# Results for crystals of the CsCl type: density, maximum zone-centre phonon frequency without LO shift, lattice parameter a and formation energy

The table lists density, maximum zone-centre phonon frequency without LO shift, lattice parameter a and formation energy for 11 crystals of the CsCl type. I calculated every value with PBEsol, running GPAW 26.7.0.

| crystal | density (g/cm³) | max. phonon at Γ, no LO shift (cm⁻¹) | a (Å) | formation energy (eV/atom) |
|---|---|---|---|---|
| AlCu | 5.78 | 253.71 | 2.9635 | -0.16 |
| ZrCu | 7.66 | 159.80 | 3.2249 | -0.12 |
| NbV | 7.80 | 245.14 | 3.1286 | 0.05 |
| NbRu | 10.44 | 134.31 | 3.1366 | -0.15 |
| ZnRh | 10.56 | 231.70 | 2.9801 | -0.37 |
| RuGe | 10.66 | 166.51 | 3.0023 | -0.31 |
| CuPd | 10.79 | 221.99 | 2.9686 | -0.11 |
| HfCu | 12.26 | 149.90 | 3.2002 | -0.10 |
| HfMn | 12.59 | 197.65 | 3.1342 | -0.14 |
| AlPt | 12.81 | 225.53 | 3.0647 | -0.93 |
| AgW | 15.13 | 159.14 | 3.1752 | 1.13 |

Of all the crystals here, ZrCu has the largest lattice parameter a (3.2249 Å) and AlCu the smallest (2.9635 Å). Where the lattice parameter a is larger, the maximum zone-centre phonon frequency without LO shift tends to be lower.

Against this, ZrCu has a larger lattice parameter a than NbRu (3.2249 Å against 3.1366 Å), while its maximum zone-centre phonon frequency without LO shift is higher: 159.80 cm⁻¹ against 134.31 cm⁻¹. Likewise, NbV has a larger lattice parameter a than CuPd, 3.1286 Å against 2.9686 Å, but a higher maximum zone-centre phonon frequency without LO shift, 245.14 cm⁻¹ against 221.99 cm⁻¹. Although NbV and NbRu are nearly matched in lattice parameter a (3.1286 Å and 3.1366 Å), their maximum zone-centre phonon frequency without LO shift is quite different, 245.14 cm⁻¹ for NbV and 134.31 cm⁻¹ for NbRu.